### Maximum shift of a host atom, outward shift of the neighbours and defect formation energy of point defects in crystals that contain titanium

The values below are calculated, not measured. They give the maximum shift of a host atom, outward shift of the neighbours and defect formation energy of 9 point defects in crystals that contain titanium, from PET-OMAD-S runs in UPET.

| crystal | crystal structure | defect | max. shift of a host atom (Å) | mean outward shift of neighbours (Å) | defect formation energy (eV) |
|---|---|---|---|---|---|
| Ti4CN3 | Pmmm | C-on-N antisite (site 1 of 2), cell of 32 atoms | 0.027 | -0.02 | 1.9 |
| HfTiCN | P4/mmm | N-on-C antisite, −1% biaxial strain in the (001) plane, cell of 32 atoms | 0.034 | 0.02 | -1.9 |
| Ti2Ta2NbC5 | Cm | Nb-on-Ti antisite (site 1 of 2), cell of 30 atoms | 0.036 | 0.03 | 0.8 |
| Ti2Ag | I4/mmm | Ag vacancy, cell of 26 atoms | 0.045 | -0.02 | 1.4 |
| TiVC2 | R-3m | V vacancy, cell of 27 atoms | 0.063 | 0.03 | 6.4 |
| TiNbC2 | R-3m | Ti vacancy, cell of 27 atoms | 0.074 | 0.05 | 7.1 |
| HfTi3C2N2 | Pmm2 | Hf vacancy, cell of 31 atoms | 0.097 | 0.04 | 6.2 |
| ZrTiN2 | R-3m | Ti vacancy, cell of 27 atoms | 0.115 | 0.11 | 3.7 |
| Ti2Si3Ge | C2 | Si-on-Ti antisite (next to 3 Ge and 7 Si), cell of 36 atoms | 0.163 | 0.06 | 3.9 |

The maximum shift of a host atom ranges from 0.027 Å for the C-on-N antisite in Ti4CN3 to 0.163 Å for the Si-on-Ti antisite in Ti2Si3Ge. Crystals with a larger outward shift of the neighbours mostly have a larger maximum shift of a host atom as well. There are exceptions. The Ag vacancy in Ti2Ag and the N-on-C antisite in HfTiCN are a counterexample. With 0.02 Å against -0.02 Å, the N-on-C antisite in HfTiCN has the larger outward shift of the neighbours. But its maximum shift of a host atom is smaller: 0.034 Å, against 0.045 Å for the Ag vacancy in Ti2Ag. The maximum shift of a host atom averages 0.055 Å over the 6 crystals that contain carbon. Over the other crystals it averages 0.108 Å.

The defect energies refer to neutral defects. Atoms that are added or removed come from or go to the pure elements.